Crystals of space group Cm: formation energy, volume per atom and minimum direct gap

This table lists formation energy, volume per atom and minimum direct gap for 9 crystals of space group Cm, all calculated with PBE in ABINIT.

```
crystal   formation energy (eV/atom)  volume per atom (Å³)  minimum direct gap (eV)
InP2N3                        -0.175                14.888                    0.660
AlIn2BN4                      -0.212                11.930                    0.865
GaB5P6                        -0.279                13.092                    0.439
YGa4InN6                      -0.526                13.324                    1.389
InB2N3                        -0.591                11.054                    2.526
YScGa4N6                      -0.812                13.107                    2.644
Mg3ZnSe4                      -1.113                26.106                    1.996
Mg3ZnS4                       -1.271                22.391                    2.796
Mg3ZnO4                       -2.308                12.223                    2.562
```

- The largest volume per atom in the table belongs to Mg3ZnSe4, at 26.106 Å³, and the smallest to InB2N3, at 11.054 Å³.
- There's no obvious trend connecting formation energy with volume per atom in these data.
- Of the crystals listed, 3 contain zinc. Their volume per atom averages 20.240 Å³, against 12.899 Å³ for the remaining ones.

Calculations like these don't tell us whether all of these crystals can actually be made. Some of them exist only on paper.